## Band gap, volume per atom and elastic constant C44 for a set of crystals of two elements

Here we consider 8 crystals of two elements and report their band gap, volume per atom and elastic constant C44, which were calculated at the TPSS level with VASP 6.6.1.

| crystal | structure | band gap (eV) | volume per atom (Å³) | C44 (GPa) |
|---|---|---|---|---|
| KI | rock salt | 4.243 | 47.3 | 3.65 |
| BaCl2 | fluorite | 6.002 | 33.1 | 10.22 |
| AlSb | wurtzite | 1.125 | 29.9 | 23.68 |
| AlAs | wurtzite | 1.851 | 23.2 | 32.51 |
| AlSb | zinc blende | 1.322 | 29.9 | 37.56 |
| MgAg3 | Cu3Au type | 0.000 | 17.5 | 52.79 |
| AlP | zinc blende | 1.676 | 20.7 | 62.92 |
| WO3 | ReO3 type | 0.511 | 14.1 | 68.08 |

Of all entries, WO3 shows the highest elastic constant C44 and KI the lowest. On the whole, the volume per atom is smaller where the elastic constant C44 is higher, although the trend is not strict. Not every pair follows this pattern. Although AlSb (zinc blende) has a higher elastic constant C44 than AlAs, 37.56 GPa versus 32.51 GPa, its volume per atom of 29.9 Å³ is larger than that of AlAs, which is 23.2 Å³.